# Computed electronic permittivity, static permittivity and formation energy of crystals that contain lithium

The table lists the electronic permittivity, static permittivity and formation energy of 8 crystals that contain lithium, calculated with PBEsol in VASP.

| crystal | structure | electronic relative permittivity | static relative permittivity | formation energy (eV/atom) |
|---|---|---|---|---|
| LiLuO2 | R-3m | 4.047 | 29.5 | -2.952 |
| NaLiO | P4/nmm | 2.990 | 10.0 | -1.555 |
| Li8PbO6 | R-3 | 3.696 | 12.4 | -1.769 |
| Rb2LiInCl6 | Fm-3m | 3.076 | 13.0 | -1.680 |
| LiCuBrCl | Pm | 3.918 | 5.9 | -1.061 |
| LiH2N | Fddd | 2.846 | 6.5 | -0.576 |
| Li2ZnSnS4 | I-42m | 5.288 | 8.2 | -0.899 |
| NaLiGeTeO6 | R3 | 3.300 | 8.8 | -1.668 |

Ranked by static permittivity, the crystals largely fall in the reverse order in formation energy, but the match is not exact. Compare NaLiO and NaLiGeTeO6: the static permittivity is 10.0 for NaLiO and 8.8 for NaLiGeTeO6, so NaLiO has the higher static permittivity. Its formation energy is nevertheless higher, at -1.555 eV/atom against -1.668 eV/atom. The largest and smallest values of formation energy are found for LiH2N (-0.576 eV/atom) and LiLuO2 (-2.952 eV/atom) respectively. The 4 crystals that contain oxygen have a mean formation energy of -1.986 eV/atom, against -1.054 eV/atom for the others.